Calculated values of the band gap, ionisation energy and electron affinity for 16 films with (110) faces are collected in the table. The calculations used PBE in CP2K. Before these calculations, the structures had been relaxed with another method, PBEsol.

<table>
<tr><th>crystal</th><th>crystal structure</th><th>film</th><th>band gap (eV)</th><th>ionisation energy (eV)</th><th>electron affinity (eV)</th></tr>
<tr><td>NbBO4(110)</td><td>I4_1/amd</td><td>8.8 Å</td><td>2.7</td><td>7.9</td><td>5.27</td></tr>
<tr><td>ZrSiO4(110)</td><td>I4_1/amd</td><td>7.0 Å</td><td>4.2</td><td>7.8</td><td>3.57</td></tr>
<tr><td>LiF(110)</td><td>rock salt</td><td>4.3 Å</td><td>5.8</td><td>7.0</td><td>1.11</td></tr>
<tr><td>Cs2TiBr2Cl4(110)</td><td>Imm2</td><td>18.0 Å</td><td>1.7</td><td>6.1</td><td>4.40</td></tr>
<tr><td>ZrHfO4(110)</td><td>I4_1/a</td><td>7.1 Å</td><td>3.6</td><td>5.9</td><td>2.25</td></tr>
<tr><td>HgS(110)</td><td>zinc blende</td><td>4.2 Å</td><td>1.3</td><td>5.5</td><td>4.25</td></tr>
<tr><td>InCuSe2(110)</td><td>I-42d</td><td>4.1 Å</td><td>1.3</td><td>5.3</td><td>3.94</td></tr>
<tr><td>SiGe(110)</td><td>zinc blende</td><td>3.9 Å, H-capped</td><td>2.3</td><td>5.1</td><td>2.79</td></tr>
<tr><td>AlSb(110)</td><td>zinc blende</td><td>13.1 Å</td><td>0.7</td><td>4.9</td><td>4.28</td></tr>
<tr><td>HgTe(110)</td><td>zinc blende</td><td>4.6 Å</td><td>1.4</td><td>4.9</td><td>3.49</td></tr>
<tr><td>Ti2N2O(110)</td><td>Cmc2_1</td><td>10.3 Å</td><td>2.1</td><td>4.7</td><td>2.57</td></tr>
<tr><td>AlN(110)</td><td>rock salt</td><td>15.7 Å</td><td>1.3</td><td>4.5</td><td>3.26</td></tr>
<tr><td>InSb(110)</td><td>zinc blende</td><td>9.2 Å</td><td>0.7</td><td>4.5</td><td>3.77</td></tr>
<tr><td>Pb4TeSe2S(110)</td><td>P4mm</td><td>9.2 Å</td><td>0.5</td><td>4.4</td><td>3.87</td></tr>
<tr><td>Sc2AlGaN4(110)</td><td>P4/mmm</td><td>10.8 Å</td><td>0.4</td><td>3.8</td><td>3.33</td></tr>
<tr><td>LaH3(110)</td><td>Fm-3m</td><td>7.8 Å</td><td>0.7</td><td>2.7</td><td>2.03</td></tr>
</table>

At the top of the range of band gap is LiF(110) with 5.8 eV. At the bottom is Sc2AlGaN4(110) with 0.4 eV. On the whole, the ionisation energy is higher where the band gap is larger. Compare Ti2N2O(110) with HgS(110). The band gap of Ti2N2O(110) is larger (2.1 eV against 1.3 eV), while its ionisation energy is lower (4.7 eV against 5.5 eV). Splitting the table, the 4 crystals that contain oxygen give a mean band gap of 3.2 eV and the remaining ones 1.5 eV.